Computed mean nearest-neighbour distance and density of crystals of space group P3m1 that contain bromine

This table holds calculated values, not measured ones: the mean nearest-neighbour distance and density of 11 crystals of space group P3m1 that contain bromine, obtained with PBE+D3(BJ) in VASP.

```
crystal,mean nearest-neighbour distance (Å),density (g/cm³)
Mg2AsBr,2.58,3.26
InAuBr2,2.85,6.76
WAsBr,2.60,9.64
CuAuIBr,2.69,7.55
MgIBr,2.77,4.28
Cu2PBr,2.33,5.31
InAuAsBr,2.64,6.41
Sr2I3Br,3.21,4.15
NbBrN,2.25,6.04
CdHgAsBr,2.66,6.11
As2PBr,2.58,5.09
```

The density and the mean nearest-neighbour distance do not appear to be related in any clear way here.